This table lists the density, band gap and volume per atom of 8 crystals that contain oxygen. The values were calculated with MS-PBEl in VASP.

| crystal | structure | density (g/cm³) | band gap (eV) | volume per atom (Å³) |
|---|---|---|---|---|
| SnO2 | Pa-3 | 7.4 | 1.040 | 11.331 |
| SnO2 | P4_2/nmc | 7.2 | 1.069 | 11.655 |
| Sr2CuAuO4 | C2/m | 6.6 | 1.444 | 15.616 |
| CsYO2 | P6_3/mmc | 5.0 | 1.497 | 21.160 |
| TiSiO4 | I-4m2 | 3.8 | 2.446 | 10.256 |
| Sc2TaNbO8 | Immm | 5.6 | 2.521 | 12.153 |
| HfTiO4 | I-4m2 | 6.3 | 2.624 | 12.854 |
| Ga2O3 | R-3c | 6.3 | 2.840 | 9.908 |

The largest volume per atom in the table belongs to CsYO2 (21.160 Å³). The smallest volume per atom belongs to Ga2O3 (9.908 Å³). Knowing the band gap of a crystal in this table does not help much to guess its volume per atom.